In the table, 6 crystals that contain bismuth are listed together with their shear modulus, band gap, bulk modulus and mean nearest-neighbour distance, obtained from PBE+D4 calculations performed in CP2K.

| crystal | shear modulus (GPa) | band gap (eV) | bulk modulus (GPa) | mean nearest-neighbour distance (Å) |
|---|---|---|---|---|
| InBi (Pmmn) | 18.52 | 0.0 | 48.26 | 3.1137 |
| BiSbSe3 (R3m) | 26.82 | 0.0 | 42.53 | 2.8778 |
| Al4BiSb3 (P-4m2) | 29.11 | 1.0 | 51.33 | 2.6847 |
| LaBi (rock salt) | 29.21 | 0.0 | 52.64 | 3.2980 |
| KBiO2 (R-3m) | 39.16 | 0.9 | 70.62 | 2.5350 |
| AlBBiAs (P3m1) | 48.44 | 0.3 | 72.06 | 2.2606 |

In general, the mean nearest-neighbour distance is smaller where the band gap is larger. A counterexample is Al4BiSb3, whose band gap (1.0 eV) is larger than that of AlBBiAs (0.3 eV) but whose mean nearest-neighbour distance (2.6847 Å) is larger than the value for AlBBiAs (2.2606 Å).